**Calculated values: gap between filled and empty levels and maximum atomic spin moment of point defects in crystals that contain sodium**

The following table gives calculated gap between filled and empty levels and maximum atomic spin moment for 6 point defects in crystals that contain sodium. The calculations used PBEsol as implemented in FLEUR MaX-R8.1.

```
crystal  crystal structure                                                                defect  gap between filled and empty levels (eV)  max. spin moment of an atom (μB)
NaRhO2                R-3m                        25% Mg, −3% biaxial strain in the (0001) plane                                     0.253                              0.69
Na2HCl                R-3m  Te-doped, −0.8% biaxial strain in the (0001) plane, cell of 28 atoms                                     0.000                              0.47
NaI              rock salt                                                                25% Te                                     0.000                              0.46
KNa4Cl5               Immm                                      H interstitial, cell of 31 atoms                                     1.865                              0.44
NaF              rock salt                                            Pb-doped, cell of 32 atoms                                     0.000                              0.22
NaScO2                R-3m                                            Pb-doped, cell of 28 atoms                                     0.052                              0.22
```

Across the table, the maximum atomic spin moment and the gap between filled and empty levels vary without a recognizable connection.